## Maximum gap near the Fermi level and defect formation energy of tellurium vacancies

For each of 7 tellurium vacancies, maximum gap near the Fermi level and defect formation energy are given. These were obtained with PBEsol, run in CP2K.

| crystal | crystal structure | defect | max. gap near the Fermi level (eV) | defect formation energy (eV) |
|---|---|---|---|---|
| MgZn6Te7 | R3m | Te vacancy (site 3 of 7), cell of 41 atoms | 0.9 | 2.917 |
| CdTe | zinc blende | Te vacancy, cell of 31 atoms | 1.1 | 2.433 |
| Cd2TeSe | C222 | Te vacancy, −3.6% biaxial strain in the (110) plane, cell of 31 atoms | 1.0 | 2.251 |
| MoTe2 | – | Te vacancy, sheet, cell of 35 atoms | 0.9 | 2.190 |
| Sc2GeTe3Se | Imm2 | Te vacancy (site 1 of 3), cell of 34 atoms | 0.3 | 2.008 |
| Sc4Te3Se3 | C2 | Te vacancy (site 1 of 2), cell of 29 atoms | 0.6 | 1.997 |
| Zn4CdTe4Se | R3m | Te vacancy (site 2 of 4), cell of 29 atoms | 0.8 | 1.310 |

Where the maximum gap near the Fermi level is larger, the defect formation energy is usually higher as well. Against this trend, the defect formation energy of the Te vacancy in Zn4CdTe4Se (1.310 eV) is lower than that of the Te vacancy in Sc2GeTe3Se (2.008 eV), even though the maximum gap near the Fermi level of the Te vacancy in Zn4CdTe4Se (0.8 eV) is larger than that of the Te vacancy in Sc2GeTe3Se (0.3 eV). The 4 crystals that contain selenium have a mean maximum gap near the Fermi level of 0.7 eV, the others a mean of 1.0 eV. The defects carry no charge. Atoms are exchanged with the pure elements in the energies given.